# Defect formation energy, maximum gap near the Fermi level and outward shift of the neighbours across point defects in crystals that contain antimony

Here we report the defect formation energy, maximum gap near the Fermi level and outward shift of the neighbours for 7 point defects in crystals that contain antimony, all calculated with LDA using VASP.

| crystal | crystal structure | defect | defect formation energy (eV) | max. gap near the Fermi level (eV) | mean outward shift of neighbours (Å) |
|---|---|---|---|---|---|
| SbAsTe2S | – | Sb vacancy, sheet, cell of 34 atoms | 1.689 | 0.82 | 0.46 |
| ScSnSbTe4 | – | Sn-on-Sb antisite, sheet, cell of 28 atoms | -0.285 | 0.53 | 0.02 |
| Sb2TeSe2 | – | Te-on-Sb antisite (next to 3 Se and 3 Te), sheet, cell of 35 atoms | 1.160 | 0.55 | 0.00 |
| BiSb3Te6 | – | Te vacancy (site 6 of 6), sheet, cell of 19 atoms | 1.313 | 0.30 | -0.06 |
| KMgSb | P4/nmm | Sb vacancy, cell of 23 atoms | 3.256 | 0.58 | -0.10 |
| Al3Sb2As | Imm2 | Sb vacancy, cell of 29 atoms | 3.352 | 0.45 | -0.33 |
| GaAlSb2 | R3m | Sb vacancy (next to 1 Al and 3 Ga), cell of 27 atoms | 3.251 | 0.38 | -0.41 |

Crystals with a higher defect formation energy mostly have a smaller outward shift of the neighbours. The tendency does not hold for the Sb vacancy in SbAsTe2S and the Te-on-Sb antisite in Sb2TeSe2. Although the Sb vacancy in SbAsTe2S has a higher defect formation energy (1.689 eV, against 1.160 eV for the Te-on-Sb antisite in Sb2TeSe2), its outward shift of the neighbours of 0.46 Å is larger than the 0.00 Å of the Te-on-Sb antisite in Sb2TeSe2. The mean outward shift of the neighbours is 0.11 Å among the 4 crystals that contain tellurium and -0.28 Å among the others. Neutral defects only: the energies count atoms as exchanged with the pure elements.